Calculations with LDA in GPAW give the ionisation energy, mean nearest-neighbour distance, energy above the bulk and electron affinity listed below for 8 sheets that contain tellurium.

| crystal | form | ionisation energy (eV) | mean nearest-neighbour distance (Å) | energy above the bulk (J/m²) | electron affinity (eV) |
|---|---|---|---|---|---|
| Ga2TeSe | 2 layers | 5.10 | 2.478 | 0.16 | 4.075 |
| MoTeSe | 2 layers | 4.36 | 2.567 | 0.24 | 3.806 |
| Cr2SiGeTe6 | single layer | 5.00 | 2.527 | 0.20 | 4.917 |
| Bi2TeSe2 | 2 layers | 5.65 | 2.911 | 0.29 | 5.055 |
| GaTe | 3 layers | 4.83 | 2.525 | 0.17 | 4.275 |
| WTeSe | 2 layers | 4.32 | 2.574 | 0.24 | 3.564 |
| GaInTeSe | 2 layers | 5.16 | 2.594 | 0.16 | 4.029 |
| Bi2Te3 | 2 layers | 5.17 | 3.062 | 0.32 | 4.719 |

Although the mean nearest-neighbour distance of WTeSe (2.574 Å) is close to that of GaInTeSe (2.594 Å), their energy above the bulk differs clearly: 0.24 J/m² against 0.16 J/m². On the whole, a larger mean nearest-neighbour distance goes together with a higher energy above the bulk in this table. The tendency does not hold for every pair. For GaInTeSe, the mean nearest-neighbour distance is larger than for Cr2SiGeTe6 (2.594 Å and 2.527 Å), but the energy above the bulk is lower (0.16 J/m² and 0.20 J/m²). The mean energy above the bulk is 0.16 J/m² for the 3 crystals that contain gallium and 0.26 J/m² for the others.